Crystals of space group Cm: minimum optical phonon frequency and transverse speed of sound

The following 11 crystals of space group Cm are listed with their minimum optical phonon frequency and transverse speed of sound, as calculated with MACE-MPA-0 in the program MACE 0.3.16.

| crystal | min. optical phonon at Γ (cm⁻¹) | transverse speed of sound (km/s) |
|---|---|---|
| Sc2TiSnO7 | 86.5 | 3.385 |
| ZrHfN2O | 57.1 | 3.026 |
| Ru8Si7Ge | 103.0 | 3.742 |
| W4MoC5 | 117.3 | 4.012 |
| TiNb2Mo5 | 153.4 | 2.972 |
| Zn2CdHgS4 | 34.7 | 2.035 |
| Zr3W3C5 | 108.0 | 3.605 |
| TaNbAl2O8 | 101.3 | 3.777 |
| AlGa3Sb2N2 | 27.0 | 1.741 |
| Co2Pt5IrSi8 | 52.0 | 2.740 |
| MgGeO3 | 102.4 | 3.474 |

The highest minimum optical phonon frequency in the table belongs to TiNb2Mo5 (153.4 cm⁻¹), the lowest to AlGa3Sb2N2 (27.0 cm⁻¹). There is a tendency for a higher transverse speed of sound to go with a higher minimum optical phonon frequency. TaNbAl2O8 and TiNb2Mo5 go against this tendency. The transverse speed of sound of TaNbAl2O8 is higher (3.777 km/s against 2.972 km/s), while its minimum optical phonon frequency is lower: 101.3 cm⁻¹ against 153.4 cm⁻¹. The transverse speed of sound does not settle the minimum optical phonon frequency, as ZrHfN2O and TiNb2Mo5 show. Their transverse speed of sound is close (3.026 km/s against 2.972 km/s), while their minimum optical phonon frequency is 57.1 cm⁻¹ against 153.4 cm⁻¹. Calculations of this kind do not show whether all of these crystals can be made, and some of them exist only on paper.